Computed outward shift of the neighbours, density of states near the Fermi level and maximum shift of a host atom for point defects in crystals that contain selenium

For this sheet I ran r2SCAN+D3(BJ) calculations in the unnamed plane-wave code on 13 point defects in crystals that contain selenium. The table gives the resulting outward shift of the neighbours, density of states near the Fermi level and maximum shift of a host atom.

| crystal | crystal structure | defect | mean outward shift of neighbours (Å) | DOS within 0.4 eV of the Fermi level (states/eV per atom) | max. shift of a host atom (Å) |
|---|---|---|---|---|---|
| Bi3Se4 | R-3m | Bi-on-Se antisite (3-fold site), cell of 28 atoms | 0.0 | 0.3 | 0.2 |
| ZrTaSn2Se8 | P2/m | Se vacancy (next to 2 Sn and 1 Ta), cell of 35 atoms | 0.1 | 0.2 | 0.5 |
| TiMoTe2Se2 | P3m1 | Se-on-Te antisite (next to 3 Mo), cell of 24 atoms | 0.0 | 0.3 | 0.0 |
| HfTaTeSe3 | Pm | Hf vacancy (next to 3 Se and 3 Te), cell of 23 atoms | 0.0 | 0.4 | 0.3 |
| W2Te3Se | Pm | W vacancy (site 3 of 4), cell of 23 atoms | 0.0 | 0.4 | 0.6 |
| TaWSeS3 | P3m1 | S-on-Ta antisite (next to 6 S), cell of 36 atoms | 0.1 | 0.3 | 0.3 |
| AuSe | C2/m | Se vacancy (site 1 of 2), cell of 23 atoms | −0.3 | 0.2 | 0.9 |
| Pt5Te2Se8 | P3m1 | Pt-on-Te antisite (site 1 of 2), cell of 45 atoms | −0.1 | 0.2 | 0.3 |
| GeSeS | P-3m1 | S vacancy, cell of 53 atoms | 0.3 | 0.2 | 0.3 |
| Hf2TeSe2S | Pm | Hf vacancy (next to 2 S, 3 Se and 1 Te), cell of 23 atoms | 0.1 | 0.3 | 0.6 |
| Hf5Te3Se7 | P3m1 | Te vacancy (site 3 of 3), cell of 44 atoms | 0.3 | 0.3 | 0.3 |
| TaPt3Se4S4 | P3m1 | Se vacancy (site 4 of 4), cell of 35 atoms | 0.0 | 0.3 | 0.1 |
| TiPt2SnSe8 | P3m1 | Se vacancy (site 1 of 8), cell of 35 atoms | 0.4 | 0.3 | 0.4 |

No clear tendency links the maximum shift of a host atom to the density of states near the Fermi level among these crystals. In this table the Se vacancy in AuSe has the largest maximum shift of a host atom, 0.9 Å, and the Se-on-Te antisite in TiMoTe2Se2 the smallest, 0.0 Å.